This log entry collects the volume per atom, formation energy and band gap of 13 crystals that contain zirconium, calculated at the r2SCAN+rVV10 level in the unnamed code.

```
crystal    structure  volume per atom (Å³)  formation energy (eV/atom)  band gap (eV)
ZrSi3O8         P3m1                19.711                      -3.034           4.86
Ba3Zr2O7      I4/mmm                15.931                      -3.545           3.73
ZrCoGe2       P4/nmm                15.849                      -0.540           0.00
ZrRuP           Pnma                15.155                      -1.243           0.00
SrZr3O6       P4/mmm                13.815                      -2.996           0.00
Sr2ZrNbO6     P4/mmm                13.617                      -3.357           0.00
ZrC        NiAs type                12.972                      -0.879           0.00
ZrHfSn2O8       Pmmm                12.345                      -2.856           2.77
ZrNi6Si4       P-6m2                11.945                      -0.686           0.00
ZrHfSi2O8      I-4m2                10.798                      -3.496           5.35
ZrVO4             Pc                10.638                      -3.209           0.41
ZrMo3N4        P-6m2                10.452                      -0.762           0.00
ZrGe2O6        P-31m                10.392                      -2.515           4.15
```

For this set, formation energy shows no obvious dependence on volume per atom. Of all entries, ZrSi3O8 comes out with the largest volume per atom (19.711 Å³) and ZrGe2O6 with the smallest volume per atom (10.392 Å³).